## Calculated density and mean nearest-neighbour distance of crystals that contain oxygen

This page collects calculated density and mean nearest-neighbour distance for 10 crystals that contain oxygen. The calculations were carried out in VASP 6.6.1 at the r2SCAN level. Calculations like these leave open whether all listed crystals can be made, since some of them exist only on paper.

| crystal | density (g/cm³) | mean nearest-neighbour distance (Å) |
|---|---|---|
| KAlRu2O6 (Imm2) | 5.60 | 1.91 |
| PbTeO3 (P2_1/m) | 7.19 | 2.00 |
| Y2AlGaO6 (R3) | 5.26 | 2.01 |
| CaNb2O6 (P4_2/mnm) | 4.70 | 2.02 |
| MgSnO3 (Pnma) | 5.77 | 2.03 |
| Ba2SrWO6 (R-3) | 6.70 | 2.14 |
| Ba2LaSbO6 (C2/m) | 6.50 | 2.19 |
| NaInO (P4_222) | 4.01 | 2.19 |
| Mg3Zn3Se4O2 (R32) | 4.37 | 2.27 |
| ZrSeO (half-Heusler) | 5.82 | 2.58 |

When the mean nearest-neighbour distance and the density are compared across the table, no consistent relation is found. The density of PbTeO3, 7.19 g/cm³, is the highest value in the table. At the other end, 4.01 g/cm³ is obtained for NaInO. For PbTeO3 and CaNb2O6, almost equal values of mean nearest-neighbour distance are found, 2.00 Å and 2.02 Å, while the density differs clearly: 7.19 g/cm³ against 4.70 g/cm³.